The table lists 7 crystals of space group Pmmm that contain gold. For each crystal it gives the lattice parameter a, lattice parameter b and density. All values were calculated with PET-OMAD-S in UPET.

| crystal | a (Å) | b (Å) | density (g/cm³) |
|---|---|---|---|
| LiYAuP2 | 3.85 | 3.819 | 7.1 |
| Cd3Ni3Au2 | 3.80 | 3.991 | 12.4 |
| Al3GaAu2 | 3.52 | 4.016 | 8.1 |
| Ag3AuPd3Sb | 3.86 | 4.141 | 12.2 |
| Ba2AuSbS4 | 4.20 | 5.302 | 5.3 |
| In3Ag12Au | 4.11 | 5.826 | 10.9 |
| Ba2AuSbSe4 | 4.36 | 5.933 | 6.3 |

Of all crystals here, Ba2AuSbSe4 has the largest lattice parameter a. Its value is 4.36 Å. The smallest lattice parameter a is that of Al3GaAu2, at 3.52 Å. Crystals with a larger lattice parameter a mostly have a larger lattice parameter b as well. This is a tendency, not a strict rule. LiYAuP2 and Al3GaAu2 go against this tendency. LiYAuP2 has the larger lattice parameter a, 3.85 Å against 3.52 Å. Yet its lattice parameter b is smaller, 3.819 Å against 4.016 Å. Split the table by whether the crystals contain antimony. The 3 that do have a mean lattice parameter a of 4.14 Å. The rest have 3.82 Å.